# Calculated effective hole mass and band gap of crystals that contain oxygen

For 18 crystals that contain oxygen, the effective hole mass and band gap were calculated with PBEsol, using VASP. The values are collected below. Before these calculations, the structures had been relaxed with PBE. The mean atomic mass is read off the formula, so it does not depend on the calculations. Measured band gaps are usually larger than those calculated with PBEsol.

```
crystal	structure	hole mass (mₑ)	mean atomic mass (u)	band gap (eV)
Ti2Sn3O10	P-42_1m	2.40	40.79	1.42
KAg3O2	P-3m1	0.75	65.78	1.21
BaHfAl2O6	Imm2	1.09	46.58	3.77
CaZnPt3O8	R3m	3.56	62.98	1.35
Co2O3	R-3c	3.47	33.17	0.36
TiSiO4	I4_1md	1.62	23.32	1.50
Ag2SiO3	Cmcm	1.14	48.64	0.97
NaBiO2	P2_1/m	2.50	65.99	1.41
Na4WMoO8	F-43m	4.63	35.70	4.45
Si2GeSnO8	Cmmm	1.35	31.29	2.15
Zn3As2O8	C2/c	5.00	36.46	2.21
MgV2GeO8	Amm2	1.64	27.23	0.74
Pb2SO5	C2/m	1.93	65.81	3.07
NaLiTaNbO6	R3	2.54	39.98	3.13
GaIn2BiO6	R3	2.66	60.43	1.96
CaNiO2	R-3m	0.98	32.69	1.02
ZrHf3O8	Cmmm	2.00	62.89	3.63
YNbO4	P2_1/c	5.90	40.97	2.09
```

The effective hole mass ranges from 0.75 mₑ for KAg3O2 up to 5.90 mₑ for YNbO4. The effective hole masses do not follow the band gaps in any clear way in these data.